**Table of calculated band gaps: crystals of four elements**

This table gives calculated values, not measured ones: the band gaps of 11 crystals of four elements, obtained with r2SCAN+D3(BJ)-ATM+SOC in the unnamed code. We take the mean atomic mass from the formula, not from the calculations.

```
crystal	structure	band gap (eV)	mean atomic mass (u)
H4CN2O	Pnma	5.8	7.51
TeH4CN2	Pnma	2.9	21.46
Al2GaInN4	P-6m2	1.9	36.82
Li2ZrTeO6	R3	3.8	32.87
CdAg2GeTe4	I-42m	0.0	113.90
Zn3Be3Te4Se2	P1	2.1	74.29
H4SeCN2	Pmc2_1	3.2	15.38
ZnBeTeSe	P1	2.0	70.24
H4CSN2	Pmc2_1	3.7	9.51
Ga4Te2SeS	P3m1	0.4	80.64
CdCu2GeTe4	I-42m	0.0	102.82
```

A larger band gap tends to go with a lower mean atomic mass in this table. The tendency does not hold between Li2ZrTeO6 and H4SeCN2: the band gap is 3.8 eV for Li2ZrTeO6 and 3.2 eV for H4SeCN2, but the mean atomic mass is 32.87 u for Li2ZrTeO6 and 15.38 u for H4SeCN2, so Li2ZrTeO6 has the higher mean atomic mass.